Results for point defects in crystals that contain oxygen: substitution energy and gap between filled and empty levels

The table lists substitution energy and gap between filled and empty levels for 9 point defects in crystals that contain oxygen, calculated with r2SCAN in VASP.

| crystal | crystal structure | defect | substitution energy (eV) | gap between filled and empty levels (eV) |
|---|---|---|---|---|
| TaVO5 | Pnma | Ti-doped, cell of 28 atoms | 0.80 | 0.00 |
| Y3BiO3 | C2/m | P-doped, cell of 28 atoms | 4.12 | 0.00 |
| ThSeO | P4/nmm | Te-doped, cell of 24 atoms | 1.30 | 1.13 |
| ScAl2GaO6 | R3 | Zn-doped, cell of 40 atoms | 6.11 | 0.00 |
| BaO2 | I4/mmm | B-doped, cell of 24 atoms | 3.11 | 0.02 |
| WMoO6 | P4/nmm | V-doped, cell of 32 atoms | 1.05 | 0.00 |
| InBiO3 | R3c | Ge-doped, cell of 40 atoms | 1.08 | 1.19 |
| SrRu2O6 | P-31m | N-doped, cell of 27 atoms | 2.88 | 0.00 |
| Mg3Nb6O11 | P-3m1 | As-doped, cell of 40 atoms | 6.37 | 0.00 |

No clear relation between gap between filled and empty levels and substitution energy is seen in this table. As-doped Mg3Nb6O11 has the highest substitution energy, at 6.37 eV. Ti-doped TaVO5 has the lowest, at 0.80 eV. The defects are neutral, and their energies refer to atoms exchanged with the pure elements.